This table gives computed electron affinity and minimum direct gap for 8 films that contain zinc. The calculations used PBE as implemented in GPAW. Structural relaxation preceded these calculations and used PBEsol.

```json
[
  {"crystal": "Zn5Cd3Sn2O10(11-20)", "crystal structure": "–", "film": "8 Å, Sn at the surface", "electron affinity (eV)": 4.0, "minimum direct gap (eV)": 1.5},
  {"crystal": "ZnCdSe2(11-20)", "crystal structure": "R3m", "film": "4.1 Å", "electron affinity (eV)": 3.6, "minimum direct gap (eV)": 2.1},
  {"crystal": "Zn2PI(11-20)", "crystal structure": "R3m", "film": "8.1 Å", "electron affinity (eV)": 3.4, "minimum direct gap (eV)": 2.0},
  {"crystal": "Zn2CdSe3(10-10)", "crystal structure": "P6_3mc", "film": "10.6 Å", "electron affinity (eV)": 4.1, "minimum direct gap (eV)": 1.4},
  {"crystal": "Mg2ZnSnO4(110)", "crystal structure": "–", "film": "8 Å, Sn at the surface", "electron affinity (eV)": 2.6, "minimum direct gap (eV)": 2.6},
  {"crystal": "Zn2TeS(11-20)", "crystal structure": "R3m", "film": "4.0 Å", "electron affinity (eV)": 2.7, "minimum direct gap (eV)": 2.9},
  {"crystal": "ZnHgS2(11-20)", "crystal structure": "P3m1", "film": "3.9 Å", "electron affinity (eV)": 3.7, "minimum direct gap (eV)": 2.4},
  {"crystal": "Na2Zn2S3(010)", "crystal structure": "P2_1/c", "film": "7.1 Å", "electron affinity (eV)": 2.4, "minimum direct gap (eV)": 2.4}
]
```

Crystals with a larger minimum direct gap tend to have a smaller electron affinity. The trend is not strict. The trend does not hold for Zn2TeS(11-20) and Na2Zn2S3(010). Zn2TeS(11-20) has a minimum direct gap of 2.9 eV, which is larger than the 2.4 eV of Na2Zn2S3(010). Its electron affinity of 2.7 eV is still larger than the 2.4 eV of Na2Zn2S3(010). We separate the 3 crystals that contain cadmium from the rest. Their mean minimum direct gap is 1.7 eV, against 2.5 eV for the others.